## Films that contain gallium: ionisation energy and band gap

Below are the ionisation energy and band gap of 15 films that contain gallium. The values are results of PBE+D4 calculations carried out with CP2K 2026.2. Structural relaxation had been carried out beforehand with PBE.

| crystal | crystal structure | film | ionisation energy (eV) | band gap (eV) |
|---|---|---|---|---|
| AlGaO3(0001) | R-3 | 8.9 Å | 6.726 | 3.5 |
| CsRbGa2S4(100) | C2 | 10.6 Å | 4.861 | 2.3 |
| Al4GaP5(11-20) | R3m | 3.9 Å | 6.231 | 2.3 |
| AlGa4P5(100) | Imm2 | 3.9 Å | 5.868 | 2.1 |
| Ga2O3(100) | C2/m | 18.2 Å | 7.124 | 2.0 |
| AlGa2As3(11-20) | P3m1 | 4.1 Å | 5.232 | 1.8 |
| GaCuAsBr(11-20) | R3m | 4.1 Å | 5.252 | 1.7 |
| Ga2InAsP2(100) | Imm2 | 8.1 Å | 5.193 | 1.3 |
| GaBPN(11-20) | R3m | 6.4 Å | 5.273 | 1.3 |
| AlGa3SbAs3(11-20) | P3m1 | 8.3 Å | 4.947 | 1.2 |
| Ga5As2P3(100) | I-4m2 | 7.9 Å | 5.197 | 1.2 |
| GaInAsP(11-20) | R3m | 10.3 Å | 5.077 | 0.9 |
| Ga2SbP(11-20) | R3m | 8.3 Å | 4.849 | 0.9 |
| GaCuAsCl(010) | Cc | 11.8 Å | 4.662 | 0.9 |
| AlGaPN(11-20) | R3m | 3.5 Å | 4.867 | 0.7 |

Of all crystals in the table, AlGaO3(0001) has the largest band gap, at 3.5 eV. AlGaPN(11-20) has the smallest, at 0.7 eV. For most crystals in the table, a larger band gap corresponds to a higher ionisation energy. CsRbGa2S4(100) has a larger band gap than GaBPN(11-20) (2.3 eV against 1.3 eV), but its ionisation energy is lower (4.861 eV against 5.273 eV).